### Table of density, mean nearest-neighbour distance and formation energy for crystals that contain titanium

Listed below are 8 crystals that contain titanium with their density, mean nearest-neighbour distance and formation energy, as obtained from OFR2 calculations in VASP 6.6.1.

| crystal | density (g/cm³) | mean nearest-neighbour distance (Å) | formation energy (eV/atom) |
|---|---|---|---|
| MgZr2Ti (P4/mmm) | 5.004 | 2.9973 | -0.005 |
| TiNb3Al12 (Im-3m) | 4.361 | 2.7846 | -0.317 |
| Ti3Sn (Pm-3n) | 6.202 | 2.6758 | -0.312 |
| TiAlAu (half-Heusler) | 8.202 | 2.6145 | -0.497 |
| Ti3Au (Pm-3n) | 8.747 | 2.6030 | -0.382 |
| Ti3Al3Co2IrRu3 (Imm2) | 8.807 | 2.5475 | -0.829 |
| Ti3NO2 (P-3m1) | 5.479 | 2.1027 | -2.328 |
| Ti2N2O (Cmc2_1) | 2.846 | 1.8455 | -1.994 |

Crystals with a higher formation energy tend to have a larger mean nearest-neighbour distance as well. One deviation is found for Ti3Sn and TiNb3Al12. The formation energy is -0.312 eV/atom for Ti3Sn and -0.317 eV/atom for TiNb3Al12, while the mean nearest-neighbour distance is 2.6758 Å and 2.7846 Å, so the mean nearest-neighbour distance of Ti3Sn is smaller despite its higher formation energy. Among the listed crystals, the formation energy of MgZr2Ti is highest and that of Ti3NO2 is lowest, with -0.005 eV/atom and -2.328 eV/atom respectively.